Calculated values of volume per atom, formation energy and band gap for crystals of space group Cc

For 12 crystals of space group Cc, the table gives the volume per atom, formation energy and band gap as we calculate them with PBEsol, using GPAW. We take the mean atomic mass from the formula, not from the calculations.

```
crystal	mean atomic mass (u)	volume per atom (Å³)	formation energy (eV/atom)	band gap (eV)
Li3TaTe2Se2	76.86	32.26	-0.7774	2.0
BiSbTe3	142.71	31.95	-0.0495	0.0
Zn3CdHgTe5	114.71	30.16	-0.3432	0.6
AlGa2Sb3	88.62	28.72	-0.1283	0.5
ZrSnTe2S2	88.21	27.76	-0.7206	0.0
InAuS3	81.59	23.12	-0.2645	1.2
Ga2SeS2	56.51	22.46	-0.6361	1.1
LiAsSe2	59.95	20.69	-0.5604	0.5
Zn4SiS6	43.81	19.21	-0.7200	1.6
TaNb3P4	72.95	15.55	-1.0917	0.0
Na4CuO3	25.44	14.33	-1.0761	0.3
TaNbB2	73.87	11.15	-0.8664	0.0
```

In most cases, a larger volume per atom goes with a higher mean atomic mass. The tendency does not hold for Li3TaTe2Se2 and AlGa2Sb3. Although Li3TaTe2Se2 has the larger volume per atom of the two, 32.26 Å³ against 28.72 Å³, its mean atomic mass of 76.86 u is lower than the 88.62 u of AlGa2Sb3. The tendency fails for Ga2SeS2 and TaNbB2 too. Here Ga2SeS2 reaches the larger volume per atom (22.46 Å³ against 11.15 Å³), and yet the mean atomic mass of Ga2SeS2 is lower than that of TaNbB2, at 56.51 u compared with 73.87 u. Among the crystals that contain tellurium, 4 in all, the mean volume per atom is 30.53 Å³. For the rest it is 19.40 Å³. With almost equal volume per atom, 32.26 Å³ for Li3TaTe2Se2 and 31.95 Å³ for BiSbTe3, the two crystals still differ clearly in mean atomic mass (76.86 u and 142.71 u). TaNbB2 gives the smallest volume per atom we find in this table, 11.15 Å³, while Li3TaTe2Se2 gives the largest volume per atom, 32.26 Å³.